Minimum optical phonon frequency and mean nearest-neighbour distance computed for crystals that contain indium

Values of minimum optical phonon frequency and mean nearest-neighbour distance for 13 crystals that contain indium follow. They were calculated with PBEsol in CP2K 2026.2. The mean atomic mass requires no calculation, only the formula.

| crystal | structure | mean atomic mass (u) | min. optical phonon at Γ (cm⁻¹) | mean nearest-neighbour distance (Å) |
|---|---|---|---|---|
| ScInO3 | P3m1 | 42 | 132.76 | 2.122 |
| InAlN2 | P4/mmm | 42 | -113.04 | 2.218 |
| InCuO2 | R-3m | 53 | 120.91 | 1.925 |
| RbIn3Se2 | P6/mmm | 98 | -50.20 | 3.146 |
| ScGa2InSe6 | P-3m1 | 77 | 19.28 | 2.577 |
| GaIn2SbAs2 | I-4m2 | 95 | -95.16 | 2.621 |
| InAg | C2/m | 111 | 67.89 | 2.869 |
| HfIn3N4 | Pm-3m | 72 | 21.66 | 2.341 |
| Al2GaInSbAs3 | Amm2 | 73 | -71.72 | 2.517 |
| LiIn | Fd-3m | 61 | 130.78 | 2.951 |
| Y3InC | Pm-3m | 79 | 97.39 | 2.644 |
| LiInTeO | Pmm2 | 66 | 57.91 | 2.292 |
| In2Ge | antifluorite | 101 | 96.79 | 2.953 |

Of all entries, ScInO3 has the highest minimum optical phonon frequency and InAlN2 the lowest minimum optical phonon frequency, at 132.76 cm⁻¹ and -113.04 cm⁻¹. Here the mean atomic mass says little about the minimum optical phonon frequency. For the 3 crystals that contain gallium, the minimum optical phonon frequency averages -49.20 cm⁻¹. The remaining crystals average 56.28 cm⁻¹. In the table, a negative value stands for an imaginary frequency. Such a frequency shows that the structure is unstable in the given form.